For this exercise I calculated the volume per atom and density of 10 crystals of two elements with LDA, running VASP 6.6.1, and collected the results in the table below. I did not calculate the mean atomic mass. It comes directly from the chemical formula.

| crystal | structure | volume per atom (Å³) | mean atomic mass (u) | density (g/cm³) |
|---|---|---|---|---|
| CuPt | R-3m | 13.12 | 129.3 | 16.4 |
| ZnRe2 | fluorite | 15.36 | 145.9 | 15.8 |
| ZrOs | CsCl type | 16.81 | 140.7 | 13.9 |
| Ta2Se | P4/nmm | 18.11 | 147.0 | 13.5 |
| GaNi | CsCl type | 10.77 | 64.2 | 9.9 |
| In2Bi | P-6m2 | 27.18 | 146.2 | 8.9 |
| NbTe | WC type | 20.60 | 110.3 | 8.9 |
| WCl2 | R-3m | 17.46 | 84.9 | 8.1 |
| PbI2 | CdI2 type | 39.21 | 153.7 | 6.5 |
| ScAs | rock salt | 19.28 | 59.9 | 5.2 |

I see a tendency for density and volume per atom to move in opposite directions, with some exceptions. Not every pair fits. The volume per atom of ZnRe2 is larger than that of GaNi (15.36 Å³ against 10.77 Å³), although the density of ZnRe2 is higher (15.8 g/cm³ against 9.9 g/cm³). Why is ZnRe2 denser than GaNi when its atoms take up more room? Its atoms are heavier on average, 145.9 u against 64.2 u. Density is mean atomic mass over volume per atom, so the heavier atoms more than make up for the extra volume. No crystal in the table has a volume per atom above that of PbI2 (39.21 Å³) or below that of GaNi (10.77 Å³). Because LDA usually underestimates volumes slightly, the densities it gives are usually slightly too high.